Crystals of three elements: elastic constant C12 and transverse speed of sound

Each of the 9 crystals of three elements in the table was calculated with LDA in CP2K 2026.2, and the rows give the resulting elastic constant C12 and transverse speed of sound.

| crystal | C12 (GPa) | transverse speed of sound (km/s) |
|---|---|---|
| CdHgS2 (P-4m2) | 42 | 1.6 |
| GaIn3Sb4 (P-43m) | 37 | 2.0 |
| Pb2SeS (R-3m) | 31 | 2.1 |
| ZnSn3S4 (Pm-3m) | 24 | 2.5 |
| Ga3SbP2 (P3m1) | 49 | 2.9 |
| Al4SbAs3 (P3m1) | 45 | 3.1 |
| AlBAs2 (R3m) | 42 | 3.8 |
| Si2SnC (I-42d) | 65 | 4.1 |
| Al3CoCu (P3m1) | 88 | 4.3 |

The transverse speed of sound and the elastic constant C12 move mostly in the same direction: a higher transverse speed of sound usually goes with a higher elastic constant C12. The transverse speed of sound of ZnSn3S4 is higher than that of CdHgS2, 2.5 km/s compared with 1.6 km/s, and still its elastic constant C12 is lower: 24 GPa for ZnSn3S4, 42 GPa for CdHgS2.

The elastic constant C12 spans from 24 GPa for ZnSn3S4 to 88 GPa for Al3CoCu. The 3 crystals that contain sulfur have a mean elastic constant C12 of 32 GPa, the others one of 54 GPa.